**Computed formation energy, density of states near the Fermi level and volume per atom for crystals of space group Pmn2_1**

Table 1 lists the formation energy, density of states near the Fermi level and volume per atom of 9 crystals of space group Pmn2_1, calculated at the LDA level with VASP. From the formula alone, the mean atomic mass is fixed, so it is not a computed result.

```
crystal	formation energy (eV/atom)	DOS within 0.2 eV of the Fermi level (states/eV per atom)	volume per atom (Å³)	mean atomic mass (u)
ZrVSi2	-0.69	0.7	14.81	50
NiIrSi2	-0.69	0.2	12.99	77
InPd2As	-0.47	0.3	17.02	101
InAu2As	-0.04	0.4	19.40	146
FeHO2	-1.55	0.5	6.64	22
NiPtSi2	-0.65	0.3	13.27	77
InNi2As	-0.31	0.3	14.31	77
InPt2As	-0.40	0.3	17.45	145
Ce2SiGe	-0.60	2.9	22.38	95
```

The volume per atom ranges from 6.64 Å³ for FeHO2 to 22.38 Å³ for Ce2SiGe. There is a clear tendency for the volume per atom to be larger in crystals whose mean atomic mass is higher. For NiIrSi2 and ZrVSi2, the trend does not hold: the mean atomic mass is 77 u for NiIrSi2 and 50 u for ZrVSi2, whereas the volume per atom is 12.99 Å³ and 14.81 Å³, respectively, so the volume per atom of NiIrSi2 is smaller. In InPt2As and Ce2SiGe we find one more exception: InPt2As has the higher mean atomic mass (145 u vs. 95 u), while its volume per atom is smaller (17.45 Å³ vs. 22.38 Å³).